## The minimum direct gap and volume per atom of crystals of two elements

This table lists the minimum direct gap and volume per atom of 11 crystals of two elements, as calculated with LDA in CP2K 2026.2. The mean atomic mass is listed for reference. It was not computed. It is fixed by the formula.

```
crystal	mean atomic mass (u)	minimum direct gap (eV)	volume per atom (Å³)
Mg3P2 (Pn-3m)	26.97	1.12	21.43
MgCl2 (fluorite)	31.74	3.97	20.51
Si7Sn (I-42m)	39.41	0.60	20.94
GeS2 (I-42d)	45.58	2.62	21.70
SiGe (Cm)	50.36	0.97	20.61
SiGe (R3m)	50.36	0.84	20.61
Si2Sn (Cm)	58.29	0.67	23.57
ZnSe (wurtzite)	72.18	1.25	21.83
AlSb (zinc blende)	74.37	1.73	28.38
SnTe (R3m)	123.16	0.19	30.61
TlI (rock salt)	165.64	1.55	39.18
```

Now compare volume per atom and mean atomic mass. Crystals with a larger volume per atom mostly have a higher mean atomic mass as well. This is a tendency, not a strict rule. The trend does not hold for every pair. Compare Mg3P2 with SiGe (Cm). The volume per atom of Mg3P2 is 21.43 Å³, that of SiGe (Cm) is 20.61 Å³. But the mean atomic mass of Mg3P2 is lower, at 26.97 u against 50.36 u. Start with the extremes. TlI has the largest volume per atom in the table, at 39.18 Å³. MgCl2 has the smallest, at 20.51 Å³.